### Results for crystals that contain arsenic: densities of states near the Fermi level

The table lists densities of states near the Fermi level for 16 crystals that contain arsenic, calculated with PBE in Quantum ESPRESSO 7.5. The atomic mass column needs no calculation. Each value derives from the formula.

| crystal | structure | DOS within 0.2 eV of the Fermi level (states/eV per atom) | mean atomic mass (u) |
|---|---|---|---|
| Cr2AsP | P-6m2 | 0.646 | 52.5 |
| MnNiAs | half-Heusler | 0.278 | 62.9 |
| AgAsSe2 | P4/mmm | 0.445 | 85.2 |
| GaIn2As2N | Imm2 | 0.106 | 77.2 |
| AlIn2As2N | P3m1 | 0.111 | 70.1 |
| CrFeAs2 | P-3m1 | 0.648 | 64.4 |
| BaCu2As2 | C2/m | 0.450 | 82.9 |
| Ga3SbAsP3 | Cm | 0.100 | 62.3 |
| BaMnIrAs2 | I-4m2 | 0.533 | 106.9 |
| Sc2AlGaAs4 | P4/mmm | 0.349 | 60.8 |
| TaNbAsP | P3m1 | 0.193 | 94.9 |
| LaZn2GaAs | P4/nmm | 0.300 | 82.9 |
| ScAs | rock salt | 0.135 | 59.9 |
| GaAs | rock salt | 0.577 | 72.3 |
| MgPtAs2 | R3m | 0.589 | 92.3 |
| Ga2AsN | R3m | 0.133 | 57.1 |

The density of states near the Fermi level ranges from 0.100 states/eV per atom for Ga3SbAsP3 to 0.648 states/eV per atom for CrFeAs2. The mean atomic mass and the density of states near the Fermi level show no clear relation here.